The table holds calculated minimum optical phonon frequency, elastic constant C44 and formation energy. It covers 17 crystals of space group P4/mmm that contain nickel. The calculations used SevenNet-l3i5 in SevenNet.

| crystal | min. optical phonon at Γ (cm⁻¹) | C44 (GPa) | formation energy (eV/atom) |
|---|---|---|---|
| TiNiSi2 | -85.37 | 65 | -0.5100 |
| Co2NiRuSi8 | 94.37 | 55 | -0.4397 |
| AlNi2Cu | 181.01 | 91 | -0.4067 |
| Ni3RuSi8 | 81.49 | 40 | -0.3975 |
| Ni3PtSi8 | 53.10 | 22 | -0.3947 |
| Ni5SiAs | 121.57 | 80 | -0.3691 |
| Mn2GaNiN | -151.84 | 33 | -0.2933 |
| HfVNi2 | 95.10 | 35 | -0.2726 |
| Ni5GeAs | 115.60 | 76 | -0.2688 |
| Al4NiCu | 62.73 | 46 | -0.2551 |
| Al5Ni | 62.87 | 20 | -0.2512 |
| Co2NiSn | 117.44 | 85 | -0.0197 |
| Co2Ni5Pt | 112.73 | 138 | -0.0190 |
| NiMo | 137.47 | 113 | -0.0168 |
| FeNiIr2 | 84.50 | 137 | -0.0067 |
| Ni5Pd2Pt | 84.39 | 91 | 0.0009 |
| FeCo2Ni | 154.12 | 160 | 0.0051 |

In most cases a higher minimum optical phonon frequency goes with a higher elastic constant C44. This is a tendency, not a law. An exception: Ni5SiAs has a higher minimum optical phonon frequency than FeNiIr2 (121.57 cm⁻¹ against 84.50 cm⁻¹). Its elastic constant C44 is lower all the same (80 GPa against 137 GPa). The minimum optical phonon frequency ranges from -151.84 cm⁻¹ for Mn2GaNiN to 181.01 cm⁻¹ for AlNi2Cu.

The table marks imaginary frequencies with a negative sign. One such frequency is enough: the structure is not stable in this form.